The table below covers 14 sheets that contain sulfur. Its columns give the ionisation energy and electron affinity. None of these values was measured. They come from HSE06@PBE calculations in GPAW. The structures used here come from an earlier relaxation with PBE+D3(BJ).

| crystal | form | ionisation energy (eV) | electron affinity (eV) |
|---|---|---|---|
| HfPtS4 | 3 layers | 6.447 | 4.9 |
| SI2O6 | single layer | 8.273 | 4.9 |
| Hf4Se3S5 | 2 layers | 6.362 | 4.9 |
| HfS2 | parallel, S over S | 6.875 | 4.9 |
| ZrS2 | single layer | 6.944 | 4.8 |
| Zr2HfS6 | single layer | 6.914 | 4.8 |
| ZrHf2Se3S3 | 3 layers | 6.157 | 4.8 |
| Sb4Se3S3 | single layer | 5.726 | 4.7 |
| Hf3Se2S4 | single layer | 6.361 | 4.7 |
| InS | 4 layers | 6.340 | 4.6 |
| GeS2 | 3 layers | 6.347 | 4.1 |
| GaS | parallel, S over Ga | 6.446 | 3.6 |
| WS2 | parallel, S over S | 5.728 | 3.5 |
| W2SeS3 | single layer | 5.714 | 3.3 |

In most cases a higher ionisation energy goes with a larger electron affinity. The tendency does not always hold. For GaS the ionisation energy is 6.446 eV, for ZrHf2Se3S3 it is 6.157 eV. The electron affinity of GaS is 3.6 eV, which is smaller than the 4.8 eV of ZrHf2Se3S3.